## Computed change in volume per atom and distance to the site's neighbours: point defects in crystals that contain tin

r2SCAN calculations in VASP give the change in volume per atom and distance to the site's neighbours shown below for 19 point defects in crystals that contain tin.

| crystal | crystal structure | defect | change in volume (%) | mean distance to neighbours (Å) |
|---|---|---|---|---|
| Si5Ge2SnC4 | R3 | As-doped, cell of 24 atoms | 0.0 | 2.349 |
| Nb3Sn | Pm-3n | 25% Sb | -0.3 | 2.945 |
| Au5Sn | R32 | Re-doped, cell of 24 atoms | -2.0 | 2.869 |
| SiGeSn | P3m1 | Bi-doped, cell of 36 atoms | 2.1 | 2.759 |
| Sr3Sn2O7 | Cmcm | Nb-doped, cell of 24 atoms | 0.3 | 2.044 |
| Hf2SnC | P6_3/mmc | N-doped, cell of 32 atoms | -0.8 | 2.270 |
| NiCu3Ag2Sn2 | Amm2 | 12.5% Bi | 1.8 | 2.929 |
| ZnSnN2 | R3m | C-doped, cell of 28 atoms | 0.3 | 2.091 |
| AuSn | NiAs type | 12.5% Ag | 0.1 | 2.876 |
| Si5SnC6 | R3 | 5% Sb | 2.1 | 2.089 |
| PtSn2 | fluorite | Al-doped, cell of 24 atoms | -1.9 | 2.692 |
| Si2Sn | Cm | 12.5% P | -0.8 | 2.406 |
| Ge3Sn | P3m1 | 25% Sb | 0.9 | 2.669 |
| Si2GeSnC2 | P3m1 | 25% Ga | -0.1 | 2.384 |
| SiSn | P-3m1 | 25% P | 0.7 | 2.598 |
| SiGe5Sn2 | P3m1 | 12.5% Sb | 0.6 | 2.665 |
| GeSn2Te2Se | P3m1 | 12.5% Bi | -0.6 | 3.158 |
| Si3GeSnC3 | Pm | 16.7% B | 1.7 | 2.007 |
| Si7Sn | I-42m | P-doped, cell of 32 atoms | -0.7 | 2.352 |

Sorting by the change in volume per atom gives no clear trend in the distance to the site's neighbours.